### Table of bulk modulus, transverse speed of sound and mean nearest-neighbour distance for crystals that contain cadmium

The bulk modulus, transverse speed of sound and mean nearest-neighbour distance in this table were calculated for 11 crystals that contain cadmium with optB88-vdW. The calculations were run in SIESTA 5.4.2.

| crystal | bulk modulus (GPa) | transverse speed of sound (km/s) | mean nearest-neighbour distance (Å) |
|---|---|---|---|
| CdTe (zinc blende) | 42 | 1.52 | 2.86 |
| Cd3HgSeS3 (P3m1) | 56 | 1.60 | 2.59 |
| CdSe (zinc blende) | 50 | 1.61 | 2.68 |
| CdS (zinc blende) | 58 | 1.86 | 2.57 |
| CdPbP2 (I-42d) | 50 | 2.03 | 2.62 |
| CdF2 (fluorite) | 98 | 2.04 | 2.36 |
| Cd2SnPbP4 (I-4) | 51 | 2.15 | 2.60 |
| CdS (rock salt) | 75 | 2.53 | 2.75 |
| ZnCd3O4 (Pm-3m) | 155 | 2.80 | 2.33 |
| ZnCdO2 (P4/mmm) | 156 | 2.86 | 2.27 |
| Zn3CdO4 (Pm-3m) | 169 | 3.09 | 2.22 |

Taken as a whole, the table shows a tendency for the bulk modulus to be higher in crystals whose transverse speed of sound is higher. CdPbP2 goes against this trend. Its transverse speed of sound is higher than that of Cd3HgSeS3, 2.03 km/s against 1.60 km/s. Yet its bulk modulus is lower, 50 GPa against 56 GPa. The series CdS (zinc blende) 1.86 km/s, CdSe 1.61 km/s, CdTe 1.52 km/s replaces one element by the next heavier one in its group, and the transverse speed of sound decreases each time. Averaged over the 3 crystals that contain oxygen, the transverse speed of sound is 2.92 km/s, compared with 1.92 km/s for the rest.